The data set contains 9 crystals that contain platinum. For each, the density of states near the Fermi level, density, Young's modulus and maximum zone-centre phonon frequency without LO shift were calculated with PBEsol, using the unnamed code.

| crystal | structure | DOS within 0.2 eV of the Fermi level (states/eV per atom) | density (g/cm³) | Young's modulus (GPa) | max. phonon at Γ, no LO shift (cm⁻¹) |
|---|---|---|---|---|---|
| PtIrW2 | Pmm2 | 0.47 | 21.095 | 497 | 192.27 |
| Co3Pt | Cu3Au type | 1.20 | 13.141 | 293 | 222.28 |
| AgPtW2 | Pmm2 | 0.53 | 18.077 | 272 | 209.89 |
| PtIrSi | half-Heusler | 0.29 | 15.532 | 261 | 368.95 |
| Ta8Pt | I4/mmm | 0.71 | 17.545 | 220 | 183.62 |
| LaPt2 | cubic Laves | 0.37 | 15.108 | 189 | 208.01 |
| Ni2Pd3PtSi3 | Amm2 | 0.22 | 10.185 | 186 | 404.14 |
| Al2NiPt | Heusler | 0.39 | 9.745 | 133 | 319.84 |
| BaGa3Pt | I4mm | 0.49 | 8.459 | 82 | 185.43 |

PtIrW2 shows the highest Young's modulus in the set, 497 GPa, while BaGa3Pt shows the lowest, 82 GPa. In general, a higher Young's modulus is accompanied by a higher density, with some exceptions. The tendency does not hold for Co3Pt and Ta8Pt. Although the Young's modulus of Co3Pt is higher (293 GPa compared with 220 GPa), its density, 13.141 g/cm³, is lower than that of Ta8Pt, 17.545 g/cm³.